## The mean nearest-neighbour distance and effective electron mass of crystals of three elements

For 6 crystals of three elements we have calculated the mean nearest-neighbour distance and effective electron mass with r2SCAN, using GPAW 26.7.0, and the results are collected in the following table.

| crystal | structure | mean nearest-neighbour distance (Å) | electron mass (mₑ) |
|---|---|---|---|
| Na4Br3F | Pm-3m | 2.871 | 0.382 |
| AlIn2P3 | I-4m2 | 2.468 | 0.140 |
| LiGaSe2 | I-42d | 2.450 | 0.276 |
| Na3ScF6 | Fm-3m | 2.198 | 0.611 |
| Si3SnC4 | P-43m | 1.942 | 0.490 |
| RbClO3 | R3m | 1.814 | 1.174 |

The mean nearest-neighbour distance spans a range from 1.814 Å for RbClO3 up to 2.871 Å for Na4Br3F. A larger effective electron mass mostly goes together with a smaller mean nearest-neighbour distance in this table, although some crystals depart from this. Compare Na4Br3F with AlIn2P3. The effective electron mass is 0.382 mₑ for Na4Br3F and 0.140 mₑ for AlIn2P3, so that of Na4Br3F is larger. Even so, the mean nearest-neighbour distance of Na4Br3F, 2.871 Å, is larger than that of AlIn2P3, 2.468 Å.